## Debye temperature, Young's modulus and formation energy of crystals that contain phosphorus

Here are 7 crystals that contain phosphorus. The Debye temperature, Young's modulus and formation energy in each row come from PBEsol calculations run in VASP 6.6.1.

| crystal | structure | elastic Debye temperature (K) | Young's modulus (GPa) | formation energy (eV/atom) |
|---|---|---|---|---|
| Na9Sb2P | Immm | 253 | 33.86 | -0.3650 |
| MgCdGe2P4 | I-4 | 351 | 86.73 | -0.1947 |
| InBP2 | P3m1 | 398 | 110.67 | 0.1530 |
| Ca3BPO3 | P6_3/mmc | 541 | 113.99 | -2.4352 |
| Li2CuP | P6_3/mmc | 528 | 118.14 | -0.5802 |
| NiP2O6 | P-31m | 845 | 319.36 | -1.8127 |
| WP | NiAs type | 489 | 400.17 | -0.4184 |

Crystals with a higher Debye temperature mostly have a lower formation energy. Compare InBP2 and Na9Sb2P. The Debye temperature of InBP2 is higher, 398 K against 253 K, but its formation energy is higher: 0.1530 eV/atom against -0.3650 eV/atom.